We calculated the mean nearest-neighbour distance and minimum direct gap of 14 crystals of space group C2/c with PBE, using VASP, and collected the results in the table.

```
crystal    mean nearest-neighbour distance (Å)  minimum direct gap (eV)
La2SO6                                   1.891                     4.93
KCrS2                                    2.497                     0.22
NaGaSi2O6                                1.741                     4.23
TaBiSe4                                  2.566                     0.85
AlAuO3                                   1.945                     1.71
GaAuO3                                   1.990                     1.59
Ag2PdP2O7                                1.715                     1.20
Li5HfP3                                  2.527                     1.12
LiAuS2                                   2.396                     0.65
Pb3TeSe2                                 3.117                     0.56
KFeS2                                    2.487                     0.79
RbFeTe2                                  2.847                     0.48
Y2GeO5                                   1.933                     4.10
InAuO3                                   2.049                     1.32
```

In most cases a crystal with a larger mean nearest-neighbour distance than another has a smaller minimum direct gap. One pair that goes against it is AlAuO3 (mean nearest-neighbour distance 1.945 Å, minimum direct gap 1.71 eV) and Ag2PdP2O7 (mean nearest-neighbour distance 1.715 Å, minimum direct gap 1.20 eV). AlAuO3 has the larger mean nearest-neighbour distance, yet its minimum direct gap is larger.